## Calculated Fermi velocity and minimum optical phonon frequency for crystals of the Cu3Au type

For this report, 18 crystals of the Cu3Au type were studied. Their Fermi velocity and minimum optical phonon frequency, as calculated with WC in SIESTA, are shown in the table.

```
crystal  mean Fermi velocity (×10⁵ m/s)  min. optical phonon at Γ (cm⁻¹)
TiAl3                             5.204                              262
Ni3Si                             1.648                              201
GaFe3                             2.815                              188
Li3Ti                             1.245                              187
VZn3                              3.837                              181
TiZn3                             3.669                              177
TiPd3                             2.524                              153
Fe3Au                             3.449                              149
Ni3Ge                             1.617                              140
AuPt3                             4.095                              125
ZnAg3                            12.181                              115
Ag3Au                            11.110                              113
AgAu3                            10.518                              109
InAg3                            12.218                              102
NiAu3                             4.478                              102
Ag3Sn                            11.812                               96
CuAu3                             9.359                               95
Ag3Bi                            11.001                               76
```

Crystals with a higher minimum optical phonon frequency mostly have a lower Fermi velocity, although this is a tendency and not a strict rule. TiAl3 departs from this tendency: its minimum optical phonon frequency is higher than that of Ni3Ge (262 cm⁻¹ against 140 cm⁻¹), yet its Fermi velocity is higher (5.204 ×10⁵ m/s against 1.617 ×10⁵ m/s). Likewise, ZnAg3 does not follow the pattern when it is compared with CuAu3. With 115 cm⁻¹ for ZnAg3 and 95 cm⁻¹ for CuAu3, ZnAg3 has the higher minimum optical phonon frequency, but its Fermi velocity is higher (12.181 ×10⁵ m/s against 9.359 ×10⁵ m/s). InAg3 has the highest Fermi velocity in the table (12.218 ×10⁵ m/s), while the lowest Fermi velocity belongs to Li3Ti (1.245 ×10⁵ m/s).